For 14 crystals that contain nickel, the degree of spin polarisation near the Fermi level and mean nearest-neighbour distance were calculated with revTPSS in VASP and are given in the table.

```
crystal	structure	degree of spin polarisation (%)	mean nearest-neighbour distance (Å)
FeNi	CsCl type	78.8	2.4347
NiO	rock salt	38.8	2.0968
Fe3NiN	Pm-3m	64.6	2.0241
MnFeNiPd	P4mm	53.0	2.5234
Ni3Pt	P2/m	55.9	2.4592
FeNi	R-3m	61.2	2.4814
MnNi3	Cu3Au type	4.6	2.4829
CoNiRu	Cm	14.7	2.4980
MnFeNiPt	P4mm	43.4	2.5285
Co2NiCu4Pt	P4mm	50.5	2.4831
Ni3Pt	Cu3Au type	69.1	2.5452
NiRh	R-3m	24.5	2.5659
NiPd	WC type	82.7	2.5870
FeNi3	Cu3Au type	57.4	2.4665
```

For these crystals, the degree of spin polarisation near the Fermi level shows no clear dependence on the mean nearest-neighbour distance. A similar mean nearest-neighbour distance does not imply a similar degree of spin polarisation near the Fermi level: Ni3Pt (Cu3Au type) and NiRh have 2.5452 Å and 2.5659 Å but 69.1 % and 24.5 %. The mean degree of spin polarisation near the Fermi level is 33.7 % for the 3 crystals that contain manganese and 54.4 % for all others in the table. The calculations do not indicate whether each crystal can be made, and some of those listed exist only on paper.